We calculated the substitution energy, distance to the site's neighbours and change in volume per atom of 8 point defects in crystals that contain sulfur with HSE06+D3(BJ), using the unnamed plane-wave code, and collect the results in the table below.

```
crystal	crystal structure	defect	substitution energy (eV)	mean distance to neighbours (Å)	change in volume (%)
Hf2TaSnS8	P3m1	Sb-doped, cell of 48 atoms	5.3	2.55	0.564
HfS3	P2_1/m	Ge-doped, cell of 32 atoms	4.9	2.78	0.790
Hf2PtS6	P-3m1	As-doped, cell of 36 atoms	3.3	2.64	-0.665
SnS2	P6_3mc	Cd-doped, cell of 54 atoms	2.8	2.59	-0.187
NbS3	P-1	W-doped, cell of 32 atoms	2.6	2.49	-1.875
TiS2	CdI2 type	Se-doped, cell of 27 atoms	0.5	2.52	0.965
Zn2In2S5	R3m	Cd-doped, cell of 36 atoms	0.4	2.49	1.062
GeS2	P4_2/nmc	Sn-doped, cell of 24 atoms	0.0	2.38	2.165
```

- The highest substitution energy in the table belongs to Sb-doped Hf2TaSnS8 (5.3 eV) and the lowest substitution energy to Sn-doped GeS2 (0.0 eV).
- In general, the substitution energy increases with the distance to the site's neighbours, so that a larger distance to the site's neighbours mostly goes along with a higher substitution energy.
- Comparing As-doped Hf2PtS6 and Sb-doped Hf2TaSnS8 shows a deviation from this behaviour, since As-doped Hf2PtS6 combines a larger distance to the site's neighbours (2.64 Å against 2.55 Å) with a substitution energy that is lower (3.3 eV against 5.3 eV).
- The mean substitution energy is 4.5 eV among the 3 crystals that contain hafnium and 1.3 eV among the remaining ones.

The defects were treated as neutral, and their energies are referenced to atoms exchanged with the pure elements.